## Computed surface energy and mean nearest-neighbour distance for films that contain nitrogen

The surface energy and mean nearest-neighbour distance of 14 films that contain nitrogen were computed at the PET-OMat-S level with UPET. The table below gives the results.

\begin{tabular}{lrrrr}
\hline
crystal & crystal structure & film & surface energy (J/m²) & mean nearest-neighbour distance (Å) \\
\hline
ZrNbN2(11-20) & P-6m2 & 4.6 Å & 2.1 & 2.07 \\
TaNbN2(11-20) & P-6m2 & 10.3 Å & 2.2 & 2.15 \\
WN(10-10) & NiAs type & 7.3 Å & 2.1 & 2.14 \\
SrN6(010) & Fddd & 14.4 Å & 0.3 & 1.40 \\
ScN(001) & rock salt & 4.5 Å & 1.1 & 2.13 \\
Mo2N(10-11) & R-3m & 12.2 Å & 2.1 & 2.11 \\
Ta3Mo3N4(110) & P4mm & 8.6 Å & 1.8 & 2.11 \\
Al5InN6(010) & C2/m & 8.9 Å & 3.0 & 1.96 \\
Ba3NaN(11-20) & P6\_3/mmc & 16.7 Å & 0.1 & 3.03 \\
ZrTiN2(110) & P4/mmm & 6.6 Å & 1.1 & 2.16 \\
AlIn4N5(110) & C2/m & 9.1 Å & 1.5 & 2.11 \\
Hf2PN(11-20) & R-3m & 5.1 Å & 1.6 & 2.31 \\
TiCrN2(110) & P4/mmm & 8.4 Å & 0.9 & 2.05 \\
Zr2HfN3(001) & I4/mmm & 6.8 Å & 1.2 & 2.24 \\
\hline
\end{tabular}

Across the table, the surface energy ranged from 0.1 J/m² for Ba3NaN(11-20) to 3.0 J/m² for Al5InN6(010). Sorting by the mean nearest-neighbour distance did not bring the surface energy into any clear order here. ZrNbN2(11-20) and TiCrN2(110) had nearly the same mean nearest-neighbour distance (2.07 Å and 2.05 Å) but clearly different surface energies (2.1 J/m² and 0.9 J/m²).